### Lattice parameter c and mean nearest-neighbour distance of crystals of space group Cm that contain gold

Here are 8 crystals of space group Cm that contain gold together with their lattice parameter c and mean nearest-neighbour distance. These values are calculated, not measured: the method is PBEsol, and the program is the unnamed code. Some of the crystals in this list exist only on paper. Calculations of this kind do not settle whether all of them can be made.

```
crystal      c (Å)  mean nearest-neighbour distance (Å)
In3AgAu2Sn6   7.47                               2.9078
La3Ag3AuSn4   7.35                               2.8924
InAu          7.10                               2.8105
In3Au2PdSn6   5.81                               2.8011
TiAu4Pt4      8.50                               2.7258
In2AuSb3      7.88                               2.7078
Au2GeSe3      6.84                               2.4729
MgAu2SiSe3S   6.86                               2.3181
```

If we sort by lattice parameter c, TiAu4Pt4 comes out on top with 8.50 Å and In3Au2PdSn6 ends up last with 5.81 Å. In this set of crystals, knowing the lattice parameter c tells us little about the mean nearest-neighbour distance.